**Calculated minimum direct gaps of crystals of two elements**

This exercise uses 13 crystals of two elements. Their minimum direct gaps come from calculations with PBE+D3 in Quantum ESPRESSO 7.5. The crystal structures were relaxed beforehand with PBE+D3(BJ). Note the mean atomic mass column. It is taken from the formula, not from the calculations.

| crystal | minimum direct gap (eV) | mean atomic mass (u) |
|---|---|---|
| BiI3 (R-3) | 2.391 | 147.42 |
| BaSe2 (I4/mmm) | 1.066 | 98.42 |
| InSe (P-6m2) | 0.280 | 96.90 |
| InSe (P6_3/mmc) | 0.353 | 96.90 |
| SiSe2 (Ibam) | 1.754 | 62.01 |
| CdCl2 (fluorite) | 2.446 | 61.10 |
| GaS (R-3m) | 1.418 | 50.89 |
| SnO2 (CdI2 type) | 1.843 | 50.24 |
| ZnCl2 (R-3m) | 4.300 | 45.43 |
| AlCl3 (C2/m) | 5.179 | 33.33 |
| SiS2 (P2_1/c) | 3.103 | 30.74 |
| SiS2 (CdI2 type) | 1.974 | 30.74 |
| SO2 (Pmc2_1) | 4.205 | 21.35 |

Of all the crystals, AlCl3 has the largest minimum direct gap. It is 5.179 eV. At the other end stands InSe (P-6m2), with 0.280 eV. The mean atomic mass and the minimum direct gap mostly move in opposite ways. A crystal with a higher mean atomic mass usually has a smaller minimum direct gap. Not every pair follows the trend. Take BiI3 and GaS, with a mean atomic mass of 147.42 u and 50.89 u. The minimum direct gap values are 2.391 eV and 1.418 eV. So the minimum direct gap of BiI3 is larger, against the trend. ZnCl2 and SiS2 (CdI2 type) give a second exception. ZnCl2 has the higher mean atomic mass, 45.43 u against 30.74 u. Yet its minimum direct gap is larger, at 4.300 eV against 1.974 eV for SiS2 (CdI2 type).